The following table gives minimum direct gap, electron affinity and ionisation energy for 7 films that contain indium. Each value is a calculated one. The method is r2SCAN+D4, and the program is the unnamed code. The geometries come from an earlier relaxation with PBEsol.

\begin{tabular}{lrrrrr}
\hline
crystal & crystal structure & film & minimum direct gap (eV) & electron affinity (eV) & ionisation energy (eV) \\
\hline
In2AsP(11-20) & R3m & 4.2 Å & 2.0 & 3.522 & 5.44 \\
GaIn2Sb2As(010) & Imm2 & 13.3 Å & 0.3 & 4.347 & 4.63 \\
In2PN(110) & Pmc2\_1 & 10.0 Å & 1.0 & 4.483 & 5.43 \\
GaInSb2(11-20) & R3m & 6.7 Å & 0.6 & 4.552 & 4.77 \\
AlIn4Sb2P3(010) & R3m & 6.4 Å & 0.7 & 4.592 & 5.22 \\
GaIn3N4(11-20) & R3m & 8.6 Å & 0.7 & 4.661 & 5.35 \\
InF3(11-20) & R-3c & 10.8 Å & 3.7 & 6.332 & 10.08 \\
\hline
\end{tabular}

The minimum direct gap and the ionisation energy tend to rise together. A larger minimum direct gap usually goes with a higher ionisation energy. We can split the table in two. The 3 crystals that contain gallium average 0.5 eV in minimum direct gap. The others average 1.9 eV. The minimum direct gap ranges from 0.3 eV for GaIn2Sb2As(010) to 3.7 eV for InF3(11-20).